### Table of density of states near the Fermi level, formation energy and volume per atom for crystals that contain tungsten

Using VASP 6.6.1 and PBE+D3(BJ), we calculated the density of states near the Fermi level, formation energy and volume per atom of 7 crystals that contain tungsten, and the table that follows lists them for each crystal.

| crystal | DOS within 0.2 eV of the Fermi level (states/eV per atom) | formation energy (eV/atom) | volume per atom (Å³) |
|---|---|---|---|
| VWSe3S (P3m1) | 0.2 | -0.71 | 18.896 |
| W2Se (P4/nmm) | 0.6 | 0.06 | 17.222 |
| WMoBr2N2 (P-6m2) | 0.7 | 0.23 | 14.486 |
| In2W2SiP (Amm2) | 0.5 | 0.05 | 18.461 |
| WTeC (Cmc2_1) | 0.5 | 0.60 | 16.682 |
| WSnSe2S2 (Cm) | 0.3 | -0.31 | 21.765 |
| NbWMoS6 (Cm) | 0.3 | -1.04 | 17.492 |

Of all the crystals here, WSnSe2S2 has the largest volume per atom (21.765 Å³), while WMoBr2N2 has the smallest (14.486 Å³). There is a general tendency in the table for the volume per atom to decrease as the density of states near the Fermi level increases. You can see an exception in W2Se and WTeC: W2Se has the higher density of states near the Fermi level of the two, 0.6 states/eV per atom compared with 0.5 states/eV per atom, and still its volume per atom (17.222 Å³) is larger than that of WTeC (16.682 Å³). Grouping the crystals gives the following means for the volume per atom: 19.384 Å³ for the 3 that contain sulfur, and 16.713 Å³ for the remainder.